**Calculated densities of crystals of space group R3 that contain oxygen**

This exercise uses 12 crystals of space group R3 that contain oxygen. Their densities come from calculations with MACE-MPA-0 in MACE. The mean atomic mass was worked out from the formula. It is not a result of the calculations.

```
crystal      density (g/cm³)  mean atomic mass (u)
Li7NbO6                2.939                    17
ScTi2FeO6              4.376                    29
VMn2AlO6               4.509                    28
MgZn2O3                4.567                    34
ZnCuSi2O6              4.995                    28
ZrMn2SnO6              5.404                    42
TiCo2SnO6              5.611                    38
BaSrLaRuO6             5.943                    56
NiSbO3                 6.234                    46
AlGa3In4O12            6.480                    44
La5LuO9                7.035                    68
LuGaIn2O6              7.608                    57
```

The density and the mean atomic mass mostly rise together. A crystal with a higher density usually has a higher mean atomic mass. AlGa3In4O12 has a higher density than BaSrLaRuO6 (6.480 g/cm³ against 5.943 g/cm³). Yet its mean atomic mass is lower: 44 u against 56 u. Density equals mean atomic mass divided by volume per atom. For BaSrLaRuO6 the volume per atom is 15.7 Å³. For AlGa3In4O12 it is 11.4 Å³. This difference outweighs the heavier atoms of BaSrLaRuO6, and so BaSrLaRuO6 is less dense.